# Young's modulus, elastic constant C12 and elastic constant C44 of crystals that contain yttrium

The Young's modulus, elastic constant C12 and elastic constant C44 reported here for 8 crystals that contain yttrium are calculated values. I obtained them with MACE-MPA-0, as implemented in MACE, and list them in the table.

```
crystal       structure  Young's modulus (GPa)  C12 (GPa)  C44 (GPa)
Y2ScAlN4           R-3m                    280        123     110.61
YTiAl2O6             R3                    216        165      83.71
YAlRu3Si       P6_3/mmc                    142        110      72.08
YCuO2              R-3m                    102         70      20.70
YPdSn      half-Heusler                     49         47      13.30
Y2AgO4           I4/mmm                    117        148       8.71
La3YCl4O4          I4mm                     49         40       6.02
CsYCdN2           P-4m2                     48         53       5.46
```

At 280 GPa, the Young's modulus of Y2ScAlN4 is the highest in the table. The lowest Young's modulus, 48 GPa, belongs to CsYCdN2. Crystals with a higher elastic constant C44 tend to have a higher Young's modulus as well, although the trend is not strict. This does not hold for YCuO2 and Y2AgO4. Although YCuO2 has the higher elastic constant C44 (20.70 GPa against 8.71 GPa), its Young's modulus (102 GPa) is lower than that of Y2AgO4 (117 GPa). Splitting the table, the 3 crystals that contain aluminium average 213 GPa in Young's modulus, while the others average 73 GPa.